## Calculated minimum direct gap, volume per atom and density for crystals of space group Cm that contain sulfur

Below are calculated values of the minimum direct gap, volume per atom and density for 11 crystals of space group Cm that contain sulfur. The method throughout was PBEsol, run in the unnamed plane-wave code.

| crystal | minimum direct gap (eV) | volume per atom (Å³) | density (g/cm³) |
|---|---|---|---|
| MgAu2SiSe3S | 0.38 | 23.12 | 6.42 |
| Cd10Se9S | 0.50 | 27.76 | 5.58 |
| MgHgS2 | 1.06 | 23.85 | 5.03 |
| HfSnS4 | 0.56 | 25.24 | 4.66 |
| MgCd5S6 | 1.34 | 24.32 | 4.43 |
| Li3AlGa2Se3S3 | 1.06 | 17.33 | 4.16 |
| Mg3HgTeS3 | 0.97 | 25.39 | 4.06 |
| HfTi3S8 | 0.65 | 20.15 | 3.97 |
| CaCu2SiSeS3 | 1.69 | 19.88 | 3.87 |
| Al2GaInS6 | 1.05 | 20.18 | 3.55 |
| Mg5Se2S3 | 2.75 | 23.93 | 2.61 |

Density runs from 2.61 g/cm³ for Mg5Se2S3 up to 6.42 g/cm³ for MgAu2SiSe3S. Taken across the table, the crystals with the higher density mostly show the smaller minimum direct gap. Compare MgHgS2 and HfTi3S8. Although MgHgS2 has the higher density (5.03 g/cm³, with 3.97 g/cm³ for HfTi3S8), its minimum direct gap is larger, at 1.06 eV against 0.65 eV.